For 16 crystals of space group P4/mmm that contain nitrogen, the Fermi velocity and density of states near the Fermi level given here were calculated with PBE, using FLEUR MaX-R8.1. The mean atomic mass follows from the formula, so it is not a calculated result.

| crystal | mean atomic mass (u) | mean Fermi velocity (×10⁵ m/s) | DOS within 0.2 eV of the Fermi level (states/eV per atom) |
|---|---|---|---|
| HfWN2 | 97.59 | 6.2 | 0.54 |
| ZrTaN2 | 75.05 | 8.9 | 0.41 |
| ZrHfCN | 73.93 | 8.5 | 0.24 |
| HfGeN2 | 69.78 | 7.0 | 0.35 |
| TiTaN2 | 64.21 | 7.8 | 0.47 |
| HfVCN | 63.86 | 4.2 | 0.65 |
| HfTiN2 | 63.59 | 7.2 | 0.42 |
| Nb2SiN | 56.98 | 5.5 | 0.62 |
| NbRuN2 | 55.50 | 4.0 | 0.53 |
| ZrNbN2 | 53.04 | 7.9 | 0.46 |
| Nb2CN | 52.96 | 7.6 | 0.45 |
| Zr2CN | 52.12 | 8.0 | 0.25 |
| NbSiCN | 36.75 | 6.6 | 0.49 |
| V2SiN | 35.99 | 3.3 | 0.94 |
| Ni2CN | 35.85 | 3.4 | 0.79 |
| TiCrN2 | 31.97 | 5.4 | 0.35 |

The density of states near the Fermi level is highest for V2SiN and lowest for ZrHfCN, with values of 0.94 states/eV per atom and 0.24 states/eV per atom. As a rule, though with some exceptions, the crystals with the higher Fermi velocities have the lower densities of states near the Fermi level.

Not every pair follows the pattern. For TiTaN2 and TiCrN2, the Fermi velocities are 7.8 ×10⁵ m/s and 5.4 ×10⁵ m/s, so TiTaN2 has the higher Fermi velocity, yet the densities of states near the Fermi level are 0.47 states/eV per atom and 0.35 states/eV per atom, and the density of states near the Fermi level of TiTaN2 is the higher one. Among the 3 crystals that contain silicon, the density of states near the Fermi level averages 0.68 states/eV per atom, while the others average 0.45 states/eV per atom.